The following table gives calculated net spin moment per atom and density of states near the Fermi level for 6 sheets that contain iron. The calculations used rVV10 as implemented in VASP.

```
crystal             form  net moment per atom (μB)  DOS within 0.2 eV of the Fermi level (states/eV per atom)
FeBr2           4 layers                       1.3                                                      1.005
MnFePBr         3 layers                       1.0                                                      0.683
FeI2            3 layers                       1.3                                                      1.139
Fe2P2Se3S3  single layer                       0.8                                                      0.637
CdFeBr4     single layer                       0.7                                                      0.595
FeClO           2 layers                       1.3                                                      0.992
```

Crystals with a higher density of states near the Fermi level generally have a larger net spin moment per atom as well. The density of states near the Fermi level is highest for FeI2, with 1.139 states/eV per atom, and lowest for CdFeBr4, with 0.595 states/eV per atom.